### Crystals of space group Pmmm and their calculated transverse speed of sound, volume per atom and Poisson's ratio

Below are the transverse speed of sound, volume per atom and Poisson's ratio of 11 crystals of space group Pmmm. All values were calculated at the MACE-MPA-0 level with MACE 0.3.16.

```
crystal      transverse speed of sound (km/s)  volume per atom (Å³)  Poisson's ratio
Cd4TeSe2S                               1.873                24.265           0.3066
InCuAu2                                 1.120                17.504           0.4231
NiCuPd4Sn2                              2.218                15.687           0.3304
AlCu2Au                                 1.787                14.096           0.3775
BaSrZrTiO6                              4.021                13.864           0.2620
Fe2Ni2PdPt3                             2.512                13.733           0.3130
MnFeNiPt                                2.787                13.113           0.2893
HfTi2NbO8                               3.753                11.675           0.3211
ZrHfTi2N4                               4.053                10.947           0.2846
Mg2Zn3CdO6                              3.275                10.669           0.3205
HfTi3C2N2                               5.192                10.464           0.2118
```

On the whole, the transverse speed of sound runs against the Poisson's ratio: where the Poisson's ratio is higher, the transverse speed of sound is usually lower. This does not hold for HfTi2NbO8 and Cd4TeSe2S. Although the Poisson's ratio of HfTi2NbO8 is higher (0.3211 compared with 0.3066), its transverse speed of sound is higher (3.753 km/s compared with 1.873 km/s). HfTi3C2N2 shows the lowest Poisson's ratio (0.2118), and InCuAu2 the highest (0.4231). For the 3 crystals that contain copper, the Poisson's ratio averages 0.3770. The remaining crystals average 0.2886.